# Debye temperature, mean nearest-neighbour distance and elastic constant C12 of crystals of space group P6_3mc

For 10 crystals of space group P6_3mc we computed the Debye temperature, mean nearest-neighbour distance and elastic constant C12 with PBE in VASP 6.6.1, and the results are collected in the table.

| crystal | elastic Debye temperature (K) | mean nearest-neighbour distance (Å) | C12 (GPa) |
|---|---|---|---|
| SiC | 1145 | 1.89 | 104 |
| WSiC2 | 503 | 1.94 | 133 |
| LiRuN | 352 | 2.08 | 195 |
| CdO | 229 | 2.23 | 86 |
| ZnS | 350 | 2.36 | 52 |
| MgCd2S3 | 247 | 2.52 | 45 |
| CdS | 221 | 2.57 | 46 |
| CaIn2SbP | 239 | 2.83 | 24 |
| MgCd2Te3 | 162 | 2.84 | 28 |
| SrIn2SbP | 231 | 2.86 | 22 |

- The largest mean nearest-neighbour distance belongs to SrIn2SbP (2.86 Å), the smallest mean nearest-neighbour distance to SiC (1.89 Å).
- There is a tendency in the table: a higher elastic constant C12 mostly comes with a smaller mean nearest-neighbour distance.
- An example that breaks the trend is LiRuN, which has a higher elastic constant C12 than SiC (195 GPa and 104 GPa) but a mean nearest-neighbour distance that is larger (2.08 Å and 1.89 Å).